### Data memo: mean nearest-neighbour distance, formation energy and band gap of crystals that contain sulfur

Scope: 8 crystals that contain sulfur. Quantities: mean nearest-neighbour distance, formation energy and band gap. Method: r2SCAN+D3(BJ), run in GPAW. Mean atomic mass is derived from the formula, not from the calculations.

| crystal | structure | mean atomic mass (u) | mean nearest-neighbour distance (Å) | formation energy (eV/atom) | band gap (eV) |
|---|---|---|---|---|---|
| AsS | C2/c | 53.5 | 2.24 | -0.213 | 1.88 |
| ZrS3 | P2_1/m | 46.9 | 2.34 | -1.543 | 1.46 |
| As2TeS2 | I4_1md | 68.3 | 2.36 | -0.020 | 1.57 |
| PtSnS4 | C2/m | 73.7 | 2.42 | -0.570 | 1.01 |
| ZrWSeS3 | P3m1 | 75.0 | 2.51 | -1.179 | 0.00 |
| TiSn2Se5S | P3m1 | 79.1 | 2.63 | -0.732 | 0.27 |
| HfSnTe3S | Pm | 118.7 | 2.72 | -0.721 | 0.00 |
| Sb4SeS | P-3m1 | 99.7 | 2.83 | -0.105 | 0.00 |

The mean nearest-neighbour distance is largest for Sb4SeS, at 2.83 Å, and smallest for AsS, at 2.24 Å. Sorting by mean nearest-neighbour distance shows a tendency: a larger mean nearest-neighbour distance is usually paired with a higher mean atomic mass. One exception is ZrS3 against AsS: ZrS3 has the larger mean nearest-neighbour distance (2.34 Å against 2.24 Å), yet its mean atomic mass is lower (46.9 u against 53.5 u).

Whether all listed crystals can be made is not established by these calculations. Some are known only on paper.